### Calculated surface energy and mean nearest-neighbour distance for films with (111) faces

Listed here are 11 films with (111) faces together with their surface energy and mean nearest-neighbour distance, which were obtained from MACE-MPA-0 calculations in MACE 0.3.16.

| crystal | crystal structure | film | surface energy (J/m²) | mean nearest-neighbour distance (Å) |
|---|---|---|---|---|
| Cs2TeI6(111) | Fm-3m | 13.4 Å | 0.038 | 3.2448 |
| Mg3Cd(111) | Cu3Au type | 7.6 Å | 0.528 | 3.1410 |
| FeSi2(111) | fluorite | 9.3 Å | 1.173 | 2.2814 |
| Mo(111) | bcc | 5.4 Å | 3.196 | 2.5469 |
| Ru(111) | fcc | 8.7 Å | 2.266 | 2.6092 |
| Li2O(111) | antifluorite | 10.7 Å | 0.433 | 1.9943 |
| Co(111) | fcc | 12.0 Å | 2.257 | 2.4479 |
| Rh(111) | fcc | 10.9 Å | 1.988 | 2.7149 |
| Ag3Pd(111) | Cu3Au type | 9.4 Å | 0.839 | 2.8598 |
| Cu(111) | fcc | 12.6 Å | 1.229 | 2.5620 |
| CeO2(111) | fluorite | 9.3 Å | 0.582 | 2.3474 |

With 3.196 J/m², Mo(111) shows the highest surface energy in the table, while the lowest surface energy, 0.038 J/m², belongs to Cs2TeI6(111). For these entries, knowing the surface energy does not allow the mean nearest-neighbour distance to be judged in any clear way.